Computed minimum direct gap, volume per atom and density of crystals of three elements

The table covers 13 crystals of three elements. Their minimum direct gap, volume per atom and density were not measured but calculated, using AM05 as implemented in SIESTA 5.4.2. The mean atomic mass was worked out from the formula and was not part of the computed results.

| crystal | mean atomic mass (u) | minimum direct gap (eV) | volume per atom (Å³) | density (g/cm³) |
|---|---|---|---|---|
| AlGa2Sb3 (Cm) | 88.6 | 0.2 | 29.4 | 5.0 |
| RbBiO2 (C2/c) | 81.6 | 2.0 | 21.8 | 6.2 |
| TiCoSb (half-Heusler) | 76.2 | 1.8 | 16.4 | 7.7 |
| LaLuO3 (P3m1) | 72.4 | 4.3 | 14.4 | 8.3 |
| Cs2PdCl6 (Fm-3m) | 65.0 | 1.3 | 29.1 | 3.7 |
| LaClO (P4/nmm) | 63.5 | 4.2 | 19.1 | 5.5 |
| SrZrN2 (R-3m) | 51.7 | 0.7 | 14.4 | 6.0 |
| AlInP2 (P-4m2) | 50.9 | 1.4 | 23.2 | 3.6 |
| GeSnO3 (Amm2) | 47.9 | 2.0 | 13.8 | 5.8 |
| CdTiO3 (R-3) | 41.7 | 3.1 | 11.9 | 5.8 |
| Mg2SnO4 (spinel) | 33.0 | 1.8 | 11.6 | 4.7 |
| Si3GeO8 (P3) | 23.7 | 4.6 | 15.8 | 2.5 |
| MgSiN2 (R-3m) | 20.1 | 5.0 | 8.6 | 3.9 |

A larger volume per atom tended to go with a higher mean atomic mass in this table. AlInP2 and LaLuO3 did not fit this. The volume per atom of AlInP2 was larger (23.2 Å³ against 14.4 Å³), but its mean atomic mass, 50.9 u, was lower than the 72.4 u of LaLuO3. Si3GeO8 compared with GeSnO3 is an exception too. Although the volume per atom of Si3GeO8 is larger (15.8 Å³ against 13.8 Å³), its mean atomic mass is lower: 23.7 u against 47.9 u. The volume per atom ranged from 8.6 Å³ for MgSiN2 to 29.4 Å³ for AlGa2Sb3.